Computed minimum optical phonon frequency, band gap and volume per atom in crystals that contain magnesium

For this exercise I calculated the minimum optical phonon frequency, band gap and volume per atom of 11 crystals that contain magnesium with AM05, running SIESTA 5.4.2, and collected the results in the table below. I did not calculate the mean atomic mass. It comes directly from the chemical formula.

```
crystal	structure	min. optical phonon at Γ (cm⁻¹)	band gap (eV)	mean atomic mass (u)	volume per atom (Å³)
MgSiSb2	P3m1	31.95	0.000	74	31.224
MgZnPI	P3m1	62.17	1.045	62	28.135
KMgAs	P4/nmm	100.03	1.249	46	26.912
Mg3ZnSe4	P-43m	78.83	2.297	57	25.742
MgSiAs2	P3m1	50.85	0.000	51	24.521
MgZr2As3Cl	P4/mmm	44.37	0.000	67	21.673
MgSiP2	P3m1	74.29	0.000	29	21.610
SrMg2N2	P4mm	66.87	1.173	33	16.486
MgHfO3	cubic perovskite	-241.88	0.882	50	13.271
MgV2O6	C2/m	112.38	2.619	25	12.967
MgZn3O4	P3m1	69.61	1.364	36	11.986
```

- As a rule, where the band gap is larger, the minimum optical phonon frequency is higher too.
- There are exceptions, such as MgZnPI and MgSiP2: MgZnPI has the larger band gap (1.045 eV against 0.000 eV), yet its minimum optical phonon frequency is lower (62.17 cm⁻¹ against 74.29 cm⁻¹).
- The same happens with MgHfO3 and MgSiAs2. Although the band gap of MgHfO3 is larger than that of MgSiAs2 (0.882 eV and 0.000 eV), the minimum optical phonon frequency of MgHfO3 is lower: -241.88 cm⁻¹ compared with 50.85 cm⁻¹.
- I find a steady decrease in the minimum optical phonon frequency along MgSiP2 74.29 cm⁻¹, MgSiAs2 50.85 cm⁻¹, MgSiSb2 31.95 cm⁻¹, a series in which just one element moves down a group.

With AM05, calculated band gaps usually come out smaller than the measured values. Imaginary phonon frequencies appear in the table as negative values. Whenever one turns up, we can conclude that the structure is not stable in this form.